### Table of density and formation energy for crystals of space group P4/mmm that contain silicon

The values of density and formation energy in this table are calculated, not measured. They come from PBE runs in Quantum ESPRESSO for 9 crystals of space group P4/mmm that contain silicon.

| crystal | density (g/cm³) | formation energy (eV/atom) |
|---|---|---|
| La2NiSiO6 | 6.821 | -2.59 |
| La2PdSiO6 | 6.856 | -2.34 |
| La2PtSiO6 | 7.837 | -2.25 |
| CoNiSi4 | 4.901 | -0.43 |
| Co2PtRuSi8 | 6.222 | -0.41 |
| CoIrSi2 | 10.570 | -0.33 |
| Ni3PdSi8 | 4.945 | -0.30 |
| Mn6SiGe | 7.556 | -0.13 |
| NbSiCN | 5.785 | 0.05 |

- The highest formation energy here is 0.05 eV/atom, for NbSiCN. The lowest is -2.59 eV/atom, for La2NiSiO6.
- The density and the formation energy show no clear relation in this table.
- In the series La2NiSiO6 -2.59 eV/atom, La2PdSiO6 -2.34 eV/atom, La2PtSiO6 -2.25 eV/atom, one element moves down its group of the periodic table. The formation energy rises at each step.
- The 3 crystals that contain lanthanum have a mean formation energy of -2.39 eV/atom. The others have a mean of -0.26 eV/atom.